The outward shift of the neighbours and defect formation energy of point defects in crystals that contain scandium

The following table lists 11 point defects in crystals that contain scandium together with their outward shift of the neighbours and defect formation energy, values that were obtained from MACE-MPA-0 calculations carried out in MACE.

<table>
<tr><th>crystal</th><th>crystal structure</th><th>defect</th><th>mean outward shift of neighbours (Å)</th><th>defect formation energy (eV)</th></tr>
<tr><td>Sc4S3O3</td><td>R32</td><td>O vacancy, cell of 29 atoms</td><td>0.251</td><td>6.0</td></tr>
<tr><td>ScInO3</td><td>R32</td><td>Sc vacancy, cell of 39 atoms</td><td>0.222</td><td>12.4</td></tr>
<tr><td>Sc5AlN6</td><td>P2/m</td><td>Sc vacancy (site 2 of 3), cell of 23 atoms</td><td>0.104</td><td>8.6</td></tr>
<tr><td>ScAlInN3</td><td>P3m1</td><td>In vacancy, cell of 23 atoms</td><td>0.100</td><td>2.2</td></tr>
<tr><td>ScCu</td><td>CsCl type</td><td>Sc vacancy, cell of 31 atoms</td><td>0.090</td><td>1.7</td></tr>
<tr><td>ScTaB4</td><td>Pmmm</td><td>Sc-on-Ta antisite, −1.5% biaxial strain in the (001) plane, cell of 24 atoms</td><td>0.013</td><td>−0.1</td></tr>
<tr><td>ScInCu2O4</td><td>R-3m</td><td>Cu-on-In antisite, cell of 32 atoms</td><td>−0.039</td><td>3.0</td></tr>
<tr><td>ScCd3</td><td>P6_3/mmc</td><td>Cd vacancy, cell of 23 atoms</td><td>−0.040</td><td>1.2</td></tr>
<tr><td>YScAlN3</td><td>C2/m</td><td>Al-on-Sc antisite (site 2 of 2), cell of 36 atoms</td><td>−0.066</td><td>1.8</td></tr>
<tr><td>Sc2GaIn2N5</td><td>R3m</td><td>Ga-on-In antisite (site 1 of 2), cell of 30 atoms</td><td>−0.094</td><td>−0.6</td></tr>
<tr><td>ScInCu</td><td>P6_3/mmc</td><td>Cu vacancy, cell of 35 atoms</td><td>−0.138</td><td>0.9</td></tr>
</table>

As a rough tendency, rather than a strict rule, the defect formation energy is higher for those crystals whose outward shift of the neighbours is larger. The comparison between the Sc-on-Ta antisite in ScTaB4 and the Al-on-Sc antisite in YScAlN3 does not fit this picture. The outward shift of the neighbours of the Sc-on-Ta antisite in ScTaB4 is 0.013 Å, larger than the −0.066 Å of the Al-on-Sc antisite in YScAlN3, but the defect formation energy of the Sc-on-Ta antisite in ScTaB4 is lower, at −0.1 eV compared with 1.8 eV. Within this set, the Sc vacancy in ScInO3 has the highest defect formation energy, at 12.4 eV, whereas the Ga-on-In antisite in Sc2GaIn2N5 has the lowest defect formation energy, at −0.6 eV. The 3 crystals that contain oxygen have a mean defect formation energy of 7.1 eV, while the remaining ones have a mean of 2.0 eV. All defects are treated as neutral, with their energies given for the exchange of atoms with the pure elements.